8 crystals of space group P-6m2 listed. Their elastic constant C33 and bulk modulus were calculated with PET-MAD-S 1.6, run in UPET.

```
crystal    C33 (GPa)  bulk modulus (GPa)
Ta2NbN3       723.51                 276
TiWPC         381.74                 226
YNbSeN2       244.53                 148
Hf7Nb2        207.88                 104
In3Cd2Ag3      99.63                  60
LiScSeS       160.69                  57
Li6SeC         93.28                  35
Sr2TlAsI2      48.96                  25
```

For bulk modulus, Ta2NbN3 is at the top with 276 GPa and Sr2TlAsI2 at the bottom with 25 GPa. Most crystals here follow one pattern. The higher the bulk modulus, the higher the elastic constant C33. A few break it.

In3Cd2Ag3 is an exception with respect to LiScSeS. Its bulk modulus is higher (60 GPa against 57 GPa), but its elastic constant C33 is lower (99.63 GPa against 160.69 GPa). Split the table. The 3 crystals that contain niobium have a mean bulk modulus of 176 GPa. The remaining ones have 81 GPa.